Computed mean nearest-neighbour distance, formation energy and density of selected crystals of space group Fm-3m

The calculations used OFR2 as implemented in VASP. They were carried out for 17 crystals of space group Fm-3m. The table gives the resulting mean nearest-neighbour distance, formation energy and density.

<table>
<tr><th>crystal</th><th>mean nearest-neighbour distance (Å)</th><th>formation energy (eV/atom)</th><th>density (g/cm³)</th></tr>
<tr><td>Ba2HfTiO6</td><td>2.1689</td><td>-3.413</td><td>7.4</td></tr>
<tr><td>Ba2ZrTiO6</td><td>2.1721</td><td>-3.368</td><td>6.2</td></tr>
<tr><td>Ba2ScTaO6</td><td>2.1892</td><td>-3.345</td><td>7.2</td></tr>
<tr><td>Ba2TaAlO6</td><td>2.1383</td><td>-3.153</td><td>7.7</td></tr>
<tr><td>Sr2NbAlO6</td><td>2.0832</td><td>-3.135</td><td>5.5</td></tr>
<tr><td>Ba2NbAlO6</td><td>2.1371</td><td>-3.100</td><td>6.5</td></tr>
<tr><td>Sr2VAlO6</td><td>2.0441</td><td>-2.978</td><td>5.3</td></tr>
<tr><td>Ba2TiSnO6</td><td>2.1620</td><td>-2.824</td><td>6.7</td></tr>
<tr><td>SrYPb6</td><td>3.4442</td><td>-0.382</td><td>10.2</td></tr>
<tr><td>AlIr7</td><td>2.7077</td><td>-0.227</td><td>20.3</td></tr>
<tr><td>MnNi6Sn</td><td>2.5498</td><td>-0.118</td><td>9.3</td></tr>
<tr><td>InAu3</td><td>2.8668</td><td>-0.096</td><td>16.2</td></tr>
<tr><td>CoPt7</td><td>2.7520</td><td>-0.041</td><td>20.1</td></tr>
<tr><td>Co7Pt</td><td>2.5048</td><td>0.009</td><td>11.3</td></tr>
<tr><td>In3Au</td><td>3.1071</td><td>0.014</td><td>9.7</td></tr>
<tr><td>AlRu7</td><td>2.6724</td><td>0.032</td><td>11.3</td></tr>
<tr><td>MnFe3</td><td>2.4131</td><td>0.056</td><td>8.5</td></tr>
</table>

In most pairs of crystals, the one with the larger mean nearest-neighbour distance also has the higher density. SrYPb6 and AlIr7 go against this tendency. SrYPb6 has the larger mean nearest-neighbour distance, 3.4442 Å against 2.7077 Å. Yet its density is lower, 10.2 g/cm³ against 20.3 g/cm³. Ba2ZrTiO6 and Ba2TaAlO6 likewise contradict the tendency. Of the two, Ba2ZrTiO6 has the larger mean nearest-neighbour distance (2.1721 Å versus 2.1383 Å). The density of Ba2ZrTiO6 (6.2 g/cm³) is still lower than that of Ba2TaAlO6 (7.7 g/cm³). Sorted by mean nearest-neighbour distance, the table starts with Sr2VAlO6 at 2.0441 Å. It ends with SrYPb6 at 3.4442 Å. AlIr7 and AlRu7 are close in mean nearest-neighbour distance, with 2.7077 Å and 2.6724 Å. They are far apart in density, with 20.3 g/cm³ and 11.3 g/cm³.